Below are 6 crystals that contain oxygen. Their linear thermal expansion coefficient at 300 K and static permittivity come from calculations with PBE in VASP 6.6.1.

```
crystal              linear thermal expansion at 300 K (×10⁻⁶/K)  static relative permittivity
ZnO (rock salt)                                             16.5                         30.34
SrO (rock salt)                                             14.3                         20.31
CaO (rock salt)                                             12.8                         16.30
MgO (rock salt)                                             11.4                         10.68
AlCuO2 (R-3m)                                                7.3                          9.57
Na2O (antifluorite)                                         27.9                          7.57
```

Of all the crystals, Na2O has the largest linear thermal expansion coefficient at 300 K (27.9 ×10⁻⁶/K). AlCuO2 has the smallest linear thermal expansion coefficient at 300 K (7.3 ×10⁻⁶/K). We see no clear link between the static permittivity and the linear thermal expansion coefficient at 300 K here. We can follow one element down its group: MgO 11.4 ×10⁻⁶/K, CaO 12.8 ×10⁻⁶/K, SrO 14.3 ×10⁻⁶/K. The linear thermal expansion coefficient at 300 K grows from each crystal to the next.